**Computed Debye temperature and volume per atom of crystals that contain oxygen**

The following table holds the Debye temperature and volume per atom of 15 crystals that contain oxygen. All values come from calculations with SevenNet-0 in SevenNet.

| crystal | structure | elastic Debye temperature (K) | volume per atom (Å³) |
|---|---|---|---|
| TiSiO4 | P-42_1m | 890.60 | 9.317 |
| CrHO2 | Pnma | 636.36 | 8.587 |
| Sr2TiMnO6 | Fm-3m | 570.90 | 11.806 |
| HfGe2SnO8 | Cmmm | 569.73 | 11.165 |
| Al4CdCuO8 | F-43m | 517.36 | 10.341 |
| Li4TaNb2BiO12 | R3 | 457.73 | 11.268 |
| ZrTiMn2O6 | R3 | 438.29 | 11.924 |
| SrCaHf2O6 | Amm2 | 419.19 | 13.236 |
| Hf2Sb2O7 | Fd-3m | 413.72 | 13.604 |
| MgZn4O5 | Cm | 407.95 | 12.390 |
| TiSiO4 | P2_1 | 398.01 | 18.666 |
| Fe2TeSO8F2 | C2 | 381.15 | 13.538 |
| ScTa2GaO8 | Cm | 350.62 | 13.125 |
| Ba8ZrHfO12 | R-3 | 302.39 | 19.091 |
| CuSn2O3 | Cmm2 | 181.40 | 17.892 |

Sorting by volume per atom, we find that the Debye temperature mostly falls as the volume per atom rises. A case that does not fit is the comparison of Hf2Sb2O7 (volume per atom 13.604 Å³, Debye temperature 413.72 K) with ScTa2GaO8 (volume per atom 13.125 Å³, Debye temperature 350.62 K), where the larger volume per atom is accompanied by a higher Debye temperature. The volume per atom is largest for Ba8ZrHfO12, at 19.091 Å³, and smallest for CrHO2, at 8.587 Å³. We do not establish here that all of these crystals can be made. Some of them exist only on paper.